## Distance to the site's neighbours and density of states near the Fermi level of point defects in crystals that contain boron

All values in this table were calculated with r2SCAN, using the unnamed plane-wave code. It covers the distance to the site's neighbours and density of states near the Fermi level of 21 point defects in crystals that contain boron.

| crystal | crystal structure | defect | mean distance to neighbours (Å) | DOS within 0.4 eV of the Fermi level (states/eV per atom) |
|---|---|---|---|---|
| Nb5Ge3B | P6_3/mcm | 16.7% Sb | 2.9686 | 0.50 |
| W2B | I4/mcm | Bi-doped, cell of 24 atoms | 2.8600 | 0.48 |
| YB4 | P4/mbm | Zr-doped, cell of 40 atoms | 2.7946 | 0.11 |
| CaB3C3 | R3m | Ce-doped, cell of 28 atoms | 2.7267 | 0.28 |
| Ta3Ru5B2 | P4/mbm | Hf-doped, cell of 40 atoms | 2.6529 | 0.18 |
| ScB2 | P6/mmm | Mn-doped, cell of 24 atoms | 2.4877 | 0.27 |
| HfB2 | P6/mmm | Ti-doped, cell of 24 atoms | 2.4744 | 0.11 |
| ThWB4 | Cmmm | Fe-doped, cell of 24 atoms | 2.4418 | 0.24 |
| WB4 | Immm | Ta-doped, +1.5% biaxial strain in the (001) plane, cell of 30 atoms | 2.3106 | 0.13 |
| WB2 | P6_3/mmc | V-doped, cell of 48 atoms | 2.3037 | 0.26 |
| RuB2 | Pmmn | Pd-doped, cell of 48 atoms | 2.2348 | 0.26 |
| TlBAsP | R3m | 7.69% Ge | 2.2334 | 0.12 |
| Co2B | I4/mcm | 12.5% P | 2.2030 | 0.70 |
| ThCr2B6 | Immm | 16.7% F | 2.1962 | 0.35 |
| ZrB2 | P6/mmm | Al-doped, cell of 24 atoms | 2.0161 | 0.11 |
| InBSbN | R3m | S-doped, cell of 28 atoms | 1.9417 | 0.11 |
| LaNiBN | P4/nmm | 12.5% S | 1.9254 | 0.42 |
| ThTiB4 | Cmmm | 3.12% C | 1.8794 | 0.26 |
| B13C2 | R-3m | 7.69% N | 1.8067 | 0.08 |
| Th3B2C3 | P2/m | S-doped, cell of 32 atoms | 1.7494 | 0.29 |
| ThB2C | R-3m | O-doped, cell of 24 atoms | 1.4730 | 0.26 |

The highest density of states near the Fermi level in the table belonged to Co2B with 12.5% P, at 0.70 states/eV per atom, and the lowest to B13C2 with 7.69% N, at 0.08 states/eV per atom. The density of states near the Fermi level and the distance to the site's neighbours appeared unrelated for this set.